Using VASP, the density and volume per atom of the 10 crystals of space group Pm-3m collected in this table were computed with PBE. As for the mean atomic mass, it is fixed by the formula and does not depend on the calculations.

```json
[
  {"crystal": "Na3CoMo", "mean atomic mass (u)": 44.8, "density (g/cm³)": 2.0, "volume per atom (Å³)": 37.8},
  {"crystal": "LiAl3O", "mean atomic mass (u)": 20.8, "density (g/cm³)": 2.2, "volume per atom (Å³)": 15.8},
  {"crystal": "PdGe3F4", "mean atomic mass (u)": 50.0, "density (g/cm³)": 5.2, "volume per atom (Å³)": 15.9},
  {"crystal": "AlMo3H", "mean atomic mass (u)": 63.2, "density (g/cm³)": 5.5, "volume per atom (Å³)": 19.1},
  {"crystal": "Mo3P5", "mean atomic mass (u)": 55.3, "density (g/cm³)": 6.1, "volume per atom (Å³)": 15.2},
  {"crystal": "NbFe3Sn", "mean atomic mass (u)": 75.8, "density (g/cm³)": 6.2, "volume per atom (Å³)": 20.2},
  {"crystal": "Ta3AgSi3", "mean atomic mass (u)": 105.0, "density (g/cm³)": 8.5, "volume per atom (Å³)": 20.5},
  {"crystal": "Pt3Ge5", "mean atomic mass (u)": 118.5, "density (g/cm³)": 10.9, "volume per atom (Å³)": 18.1},
  {"crystal": "PtGe", "mean atomic mass (u)": 133.9, "density (g/cm³)": 11.0, "volume per atom (Å³)": 20.2},
  {"crystal": "Ta3N3O", "mean atomic mass (u)": 85.8, "density (g/cm³)": 12.5, "volume per atom (Å³)": 11.4}
]
```

Of all entries, Ta3N3O has the smallest volume per atom at 11.4 Å³, whereas Na3CoMo reaches 37.8 Å³, the largest volume per atom listed. Comparing the volume per atom with the density across the table reveals no systematic trend. To obtain the density in g/cm³, the mean atomic mass in u is divided by the volume per atom in Å³ and the result is multiplied by 1.6605.